**A look at films that contain oxygen through their minimum direct gap, ionisation energy and electron affinity**

The table below lists the minimum direct gap, ionisation energy and electron affinity of 13 films that contain oxygen, all calculated with PBE in SIESTA. Before these calculations, each structure was relaxed with another method, PBEsol.

\begin{tabular}{lrrrrr}
\hline
crystal & crystal structure & film & minimum direct gap (eV) & ionisation energy (eV) & electron affinity (eV) \\
\hline
SiO2(100) & – & 10 Å, O at the surface & 4.53 & 8.52 & 3.99 \\
HfSnO4(100) & Cmmm & 6.8 Å & 1.79 & 7.63 & 5.84 \\
CdAs2O6(11-20) & P-31m & 4.9 Å & 2.33 & 7.44 & 5.11 \\
Mg2As2O7(110) & C2/m & 15.3 Å & 3.38 & 7.36 & 4.00 \\
SnSiO4(010) & Cmmm & 12.9 Å & 1.53 & 7.22 & 5.74 \\
KClO4(001) & Pnma & 3.6 Å & 5.94 & 7.08 & 1.14 \\
TaAlO4(010) & Pbcn & 11.3 Å & 3.34 & 6.98 & 3.68 \\
ZrO2(001) & P4\_2/mnm & 9.7 Å & 3.79 & 5.80 & 2.02 \\
CsCNO(100) & Pnma & 3.9 Å & 5.25 & 5.74 & 0.49 \\
RuWO4(001) & P-42\_1m & 11.3 Å & 0.21 & 5.16 & 4.98 \\
Y2O3(100) & C2/m & 11.3 Å & 3.77 & 4.93 & 1.22 \\
HfTiO4(001) & P2\_1 & 5.1 Å & 2.94 & 4.56 & 1.70 \\
Sc2O3(0001) & R-3c & 4.7 Å & 3.15 & 3.75 & 1.04 \\
\hline
\end{tabular}

There is a general tendency in the table for a larger electron affinity to go along with a smaller minimum direct gap. Compare SiO2(100) and Sc2O3(0001): the electron affinity is larger for SiO2(100) (3.99 eV, against 1.04 eV), while the minimum direct gap is larger (4.53 eV, against 3.15 eV). Likewise, when Mg2As2O7(110) is compared with HfTiO4(001), the electron affinity is larger for Mg2As2O7(110) (4.00 eV, against 1.70 eV for HfTiO4(001)), but the minimum direct gap of Mg2As2O7(110) is larger than that of HfTiO4(001), with 3.38 eV against 2.94 eV. The largest minimum direct gap belongs to KClO4(001) (5.94 eV), while RuWO4(001) has the smallest (0.21 eV).